Values of densities of states near the Fermi level for 13 crystals that contain oxygen. They were calculated in GPAW with r2SCAN+D3(BJ). Mean atomic mass comes from the formula alone, not from the calculations.

```
crystal     structure  mean atomic mass (u)  DOS within 0.2 eV of the Fermi level (states/eV per atom)
CoO2        CdI2 type                  30.3                                                       0.66
CuO2           rutile                  31.8                                                       0.61
CuO2             Cmcm                  31.8                                                       0.96
TiClO            Pmmn                  33.1                                                       0.52
TiBrO            Pmmn                  47.9                                                       0.55
CuSnO2         P4/nmm                  53.6                                                       0.36
CuSn3O4          P4mm                  60.5                                                       0.20
Sr3MgO          Pm-3m                  60.6                                                       0.70
Sr2CuBr2O2     I4/mmm                  61.5                                                       0.12
Hg2GeSnO5        P3m1                  74.7                                                       0.15
In2O            Pn-3m                  81.9                                                       0.44
Hg2SnPbO5        P3m1                  89.7                                                       0.16
InAuO            Cmme                 109.3                                                       0.08
```

The highest density of states near the Fermi level is that of CuO2 (Cmcm), at 0.96 states/eV per atom. The lowest density of states near the Fermi level is that of InAuO, at 0.08 states/eV per atom. There is a tendency here. Crystals with a higher mean atomic mass usually have a lower density of states near the Fermi level. An example that breaks the trend is Sr3MgO, whose mean atomic mass of 60.6 u is higher than the 33.1 u of TiClO, but whose density of states near the Fermi level of 0.70 states/eV per atom is higher than the 0.52 states/eV per atom of TiClO. The 4 crystals that contain tin have a mean density of states near the Fermi level of 0.22 states/eV per atom. The others have a mean density of states near the Fermi level of 0.52 states/eV per atom.